This brief covers 10 gold-doped crystals. Their density of states near the Fermi level and distance to the site's neighbours, as listed in the table, were calculated with r2SCAN in VASP 6.6.1.

```
crystal	crystal structure	defect	DOS within 0.4 eV of the Fermi level (states/eV per atom)	mean distance to neighbours (Å)
HgPt3	Cu3Au type	Au-doped, cell of 32 atoms	0.85	2.833
Zr2Ag	I4/mmm	Au-doped, cell of 27 atoms	0.65	3.104
ZrAg	P4/nmm	Au-doped, cell of 32 atoms	0.52	3.129
Li2InNi	F-43m	Au-doped, cell of 32 atoms	0.43	2.648
Al2PtRu	Heusler	Au-doped, cell of 32 atoms	0.36	2.643
AlIr	CsCl type	Au-doped, cell of 32 atoms	0.34	2.630
SrCu2As2	I4/mmm	Au-doped, cell of 25 atoms	0.33	2.628
Al2CuPt	P4mm	Au-doped, cell of 32 atoms	0.30	2.749
LiHg	CsCl type	Au-doped, cell of 32 atoms	0.30	2.745
CoNiSi4	P4/mmm	Au-doped, cell of 24 atoms	0.16	2.484
```

A larger distance to the site's neighbours is, for the most part, accompanied by a higher density of states near the Fermi level. The tendency does not hold for Au-doped Al2CuPt and Au-doped Al2PtRu. Although Au-doped Al2CuPt has a larger distance to the site's neighbours (2.749 Å, against 2.643 Å for Au-doped Al2PtRu), its density of states near the Fermi level of 0.30 states/eV per atom is lower than the 0.36 states/eV per atom of Au-doped Al2PtRu. Au-doped LiHg and Au-doped AlIr also do not follow the trend. The distance to the site's neighbours is larger for Au-doped LiHg (2.745 Å) than for Au-doped AlIr (2.630 Å), while the density of states near the Fermi level of Au-doped LiHg (0.30 states/eV per atom) is lower than that of Au-doped AlIr (0.34 states/eV per atom). The distance to the site's neighbours ranges from 2.484 Å for Au-doped CoNiSi4 to 3.129 Å for Au-doped ZrAg.